The table lists the ionisation energy and minimum direct gap of 11 films with (001) faces, calculated with r2SCAN+rVV10 in VASP. The calculations start from structures relaxed earlier with PBE.

| crystal | crystal structure | film | ionisation energy (eV) | minimum direct gap (eV) |
|---|---|---|---|---|
| SnO2(001) | rutile | 9.7 Å | 6.9 | 0.9 |
| PbTe(001) | rock salt | 9.8 Å | 4.8 | 1.1 |
| KSbS2(001) | C2/c | 5.9 Å | 5.1 | 1.7 |
| TiO2(001) | I4_1/amd | 12.1 Å | 6.5 | 2.1 |
| GeO2(001) | P4_12_12 | 11.0 Å | 8.5 | 2.3 |
| MgTi2O5(001) | Cmcm | 10.1 Å | 6.4 | 3.0 |
| Si2SO3(001) | – | 7 Å, S at the surface | 7.4 | 3.3 |
| Sr2ZrHfO6(001) | P2_1/c | 5.9 Å | 5.2 | 3.7 |
| MgS(001) | rock salt | 7.8 Å | 5.9 | 3.9 |
| MgO(001) | rock salt | 8.5 Å | 5.5 | 4.1 |
| TiGe2O6(001) | C2 | 17.6 Å | 8.5 | 4.5 |

- In this table, the minimum direct gap and the ionisation energy show no clear connection.
- The mean minimum direct gap is 3.7 eV for the 3 crystals that contain magnesium and 2.5 eV for all others.
- The minimum direct gap of TiGe2O6(001), 4.5 eV, is the largest in the table, and that of SnO2(001), 0.9 eV, is the smallest.